We report the density, maximum zone-centre phonon frequency without LO shift, density of states near the Fermi level and volume per atom of 8 crystals of space group R-3m, calculated at the rVV10 level with the unnamed code.

| crystal | density (g/cm³) | max. phonon at Γ, no LO shift (cm⁻¹) | DOS within 0.2 eV of the Fermi level (states/eV per atom) | volume per atom (Å³) |
|---|---|---|---|---|
| In2Te3 | 6.3 | 132.67 | 0.31 | 32.20 |
| Ga2Te2Se | 6.0 | 159.87 | 0.41 | 26.35 |
| Ga2GeTe4 | 6.0 | 166.98 | 0.43 | 28.58 |
| Hg2SeS | 9.0 | 173.12 | 0.53 | 23.52 |
| ZrTe2 | 6.0 | 208.84 | 0.34 | 31.76 |
| PbS2 | 6.2 | 228.05 | 0.50 | 24.39 |
| Sb2As2S3 | 4.8 | 267.56 | 0.16 | 24.33 |
| Sb2P2S3 | 4.3 | 408.47 | 0.26 | 22.21 |

The highest density of states near the Fermi level in the table belongs to Hg2SeS (0.53 states/eV per atom), the lowest to Sb2As2S3 (0.16 states/eV per atom). Crystals with a higher density of states near the Fermi level tend to have a higher density as well. For Ga2GeTe4 and In2Te3, the trend is reversed: 0.43 states/eV per atom against 0.31 states/eV per atom in density of states near the Fermi level, but 6.0 g/cm³ against 6.3 g/cm³ in density, so the density of Ga2GeTe4 is lower.